# Point defects in crystals that contain tin: change in volume per atom and distance to the site's neighbours

The table lists change in volume per atom and distance to the site's neighbours for 14 point defects in crystals that contain tin. All values are calculated with GFN1-xTB in tblite 0.8.0.

| crystal | crystal structure | defect | change in volume (%) | mean distance to neighbours (Å) |
|---|---|---|---|---|
| Si2Ge3Sn | C222 | Al-doped, cell of 24 atoms | 0.594 | 2.482 |
| Si2GeSn | P3m1 | 12.5% Ga | 1.221 | 2.554 |
| Si3Ge3Sn2 | Cm | 12.5% As | -1.157 | 2.552 |
| Si7SnC8 | Pm | 6.25% N | -0.506 | 1.950 |
| Si5Ge4Sn | R3m | 25% Sb | 1.704 | 2.636 |
| Si5Ge5SnC | Pm | Sb-doped, cell of 24 atoms | 1.951 | 2.639 |
| Si4SnC5 | R3m | As-doped, cell of 40 atoms | 3.442 | 2.285 |
| Si4GeSnC4 | R3m | 8.33% B | 1.226 | 2.036 |
| SiGeSn | P-3m1 | P-doped, cell of 24 atoms | -0.738 | 2.455 |
| Si5GeSn4 | R3m | 6.67% P | -0.502 | 2.526 |
| Ge5Sn | P3m1 | In-doped, cell of 24 atoms | -1.373 | 2.673 |
| Ge4Sn | R3m | P-doped, cell of 30 atoms | -1.617 | 2.462 |
| Si3Ge2Sn | P3m1 | B-doped, cell of 24 atoms | -4.504 | 2.202 |
| SiGeSn2 | P3m1 | 25% In | -3.060 | 2.764 |

Change in volume per atom shows no clear dependence on distance to the site's neighbours among these crystals. The 4 crystals that contain carbon have a mean distance to the site's neighbours of 2.228 Å, the others 2.531 Å. Of all entries, SiGeSn2 with 25% In has the largest distance to the site's neighbours and Si7SnC8 with 6.25% N the smallest distance to the site's neighbours, with 2.764 Å and 1.950 Å.